Calculated volume per atom and density of elemental crystals

For 9 elemental crystals we calculated the volume per atom and density with r2SCAN, using the unnamed plane-wave code. The results are collected in the table below.

```
crystal  structure  volume per atom (Å³)  density (g/cm³)
I             Cmce                  44.3             4.76
La             bcc                  38.5             6.00
Y            Pm-3m                  34.5             4.28
Te        P2_12_12                  34.1             6.22
Lu           Pm-3m                  32.0             9.08
In        P6_3/mmc                  26.5             7.21
Au            R-3m                  17.7            18.49
Ru           Pm-3m                  15.4            10.87
V            Pm-3n                  13.5             6.26
```

In general, the volume per atom tends to be smaller where the density is higher. This tendency is not without exceptions. Lu has a higher density than V (9.08 g/cm³ against 6.26 g/cm³), yet its volume per atom is larger (32.0 Å³ against 13.5 Å³).

Although Lu has the larger volume per atom, it is the denser of the two because its atoms are heavier on average, 175.0 u against 50.9 u for V. A similar density does not imply a similar volume per atom: Te and V, at 6.22 g/cm³ and 6.26 g/cm³, have volumes per atom of 34.1 Å³ and 13.5 Å³ respectively. Of the crystals considered, I has the largest volume per atom, at 44.3 Å³, whereas V, at 13.5 Å³, has the smallest.